# Calculated volume per atom and formation energy of crystals that contain bismuth

Below are volume per atom and formation energy of 10 crystals that contain bismuth, calculated with r2SCAN+rVV10 using the unnamed code. Mean atomic masses come straight from the formulas, not from the calculations.

\begin{tabular}{lrrrr}
\hline
crystal & structure & mean atomic mass (u) & volume per atom (Å³) & formation energy (eV/atom) \\
\hline
GaBiO3 & R3c & 65 & 11.9 & -1.728 \\
GeBi2Se4 & R3m & 115 & 27.8 & -0.330 \\
Sr2NbBiO6 & Pmm2 & 57 & 16.5 & -2.600 \\
YBiSeO2 & Cmcm & 82 & 17.7 & -2.268 \\
Ca2NbBiO6 & Pmm2 & 48 & 16.1 & -2.549 \\
Ge2Bi2Te5 & P-3m1 & 133 & 31.3 & -0.134 \\
Y2Bi2Te3S3 & Pm & 107 & 30.2 & -1.154 \\
Ge2Bi2Te4Se & Cm & 128 & 31.6 & -0.128 \\
Bi3SbTe6 & Pm & 151 & 34.5 & -0.233 \\
PbBiAsI2 & P-6m2 & 149 & 44.8 & -0.237 \\
\hline
\end{tabular}

Crystals with a larger volume per atom mostly have a higher mean atomic mass as well. The trend does not hold for Sr2NbBiO6 and GaBiO3. Although the volume per atom of Sr2NbBiO6 is larger (16.5 Å³ versus 11.9 Å³), its mean atomic mass is lower (57 u versus 65 u).